## Mean nearest-neighbour distance and density of crystals of space group P3m1 that contain nitrogen

For 19 crystals of space group P3m1 that contain nitrogen, the table gives the mean nearest-neighbour distance and density as calculated with PET-MAD-S 1.6 in UPET 0.3.1. Unlike the other values, the mean atomic mass follows directly from the formula.

| crystal | mean atomic mass (u) | mean nearest-neighbour distance (Å) | density (g/cm³) |
|---|---|---|---|
| VW7N8 | 90.62 | 2.15 | 15.114 |
| TaMoCN | 75.73 | 2.18 | 11.532 |
| In3AsN2 | 74.57 | 2.23 | 6.446 |
| ScAlIn4As2N4 | 61.42 | 2.22 | 5.657 |
| GaIn3N4 | 58.78 | 2.07 | 6.727 |
| Sc2Ga3BiN6 | 49.34 | 2.19 | 7.374 |
| Ga3P2N | 47.52 | 2.15 | 4.601 |
| Ga3PN2 | 44.69 | 2.03 | 5.308 |
| LaSc2Ga3N6 | 43.50 | 2.21 | 6.404 |
| B3SbAsN | 40.52 | 1.87 | 5.305 |
| YAl3In2N6 | 40.29 | 2.17 | 6.238 |
| Al2InN3 | 35.13 | 1.92 | 4.832 |
| Al3Ga5N8 | 33.85 | 1.92 | 5.102 |
| Al5Ga3N8 | 28.51 | 1.90 | 4.390 |
| Al3P2N | 26.15 | 2.13 | 2.571 |
| ScAl2N3 | 23.49 | 1.92 | 3.332 |
| YAl3B2N6 | 22.96 | 1.76 | 3.789 |
| ScBN2 | 20.95 | 1.69 | 3.370 |
| B3P2N | 18.06 | 1.77 | 3.056 |

In3AsN2 shows the largest mean nearest-neighbour distance in the table, at 2.23 Å, while ScBN2 has the smallest, at 1.69 Å. The table shows a tendency for mean atomic mass and mean nearest-neighbour distance to rise together. One departure is seen for B3SbAsN, whose mean atomic mass of 40.52 u is higher than the 26.15 u of Al3P2N, while its mean nearest-neighbour distance of 1.87 Å is smaller than the 2.13 Å of Al3P2N. The tendency also fails for VW7N8 and LaSc2Ga3N6. VW7N8 reaches a higher mean atomic mass than LaSc2Ga3N6, 90.62 u against 43.50 u, and still ends up with a smaller mean nearest-neighbour distance: 2.15 Å compared with 2.21 Å. Going down a group in the series B3P2N 1.77 Å, Al3P2N 2.13 Å, Ga3P2N 2.15 Å, the mean nearest-neighbour distance increases at every step.